## Mean nearest-neighbour distance and surface energy for a set of films with (100) faces

For 13 films with (100) faces, the table gives the mean nearest-neighbour distance and surface energy. These are calculated values, obtained with PET-OMat-S in UPET 0.3.1.

\begin{tabular}{lrrrr}
\hline
crystal & crystal structure & film & mean nearest-neighbour distance (Å) & surface energy (J/m²) \\
\hline
Mn2HgS3(100) & Imm2 & 8.1 Å & 2.3897 & 0.35 \\
ZrHfTi2O8(100) & I-4m2 & 6.8 Å & 1.8687 & 0.67 \\
MgZr2TiBi2(100) & Immm & 8.3 Å & 2.9693 & 0.89 \\
Al2NiPt(100) & Pmn2\_1 & 6.2 Å & 2.4801 & 1.56 \\
GaB2N3(100) & Imm2 & 8.2 Å & 1.5931 & 1.41 \\
Ni3Cu4(100) & C2/m & 8.2 Å & 2.4526 & 1.92 \\
SrPtGe3(100) & I4mm & 4.5 Å & 2.6685 & 0.64 \\
YMnAl(100) & P4/nmm & 6.3 Å & 2.5933 & 1.27 \\
PdPtSiGe(100) & Pmn2\_1 & 5.4 Å & 2.4367 & 1.14 \\
Pd2SiGe(100) & Pmn2\_1 & 3.4 Å & 2.3621 & 0.98 \\
CoNi2(100) & C2/m & 18.0 Å & 2.4530 & 2.16 \\
FeNi4(100) & C2/m & 7.1 Å & 2.4302 & 2.43 \\
SiO2(100) & rutile & 8.4 Å & 1.7436 & 1.00 \\
\hline
\end{tabular}

The mean nearest-neighbour distance spans a range from 1.5931 Å for GaB2N3(100) up to 2.9693 Å for MgZr2TiBi2(100), which mark the smallest and largest values in the set. There is no clear trend linking the mean nearest-neighbour distance to the surface energy in this set. Although the mean nearest-neighbour distance of PdPtSiGe(100) (2.4367 Å) nearly matches that of CoNi2(100) (2.4530 Å), the surface energy of PdPtSiGe(100) is 1.14 J/m², well away from the 2.16 J/m² of CoNi2(100).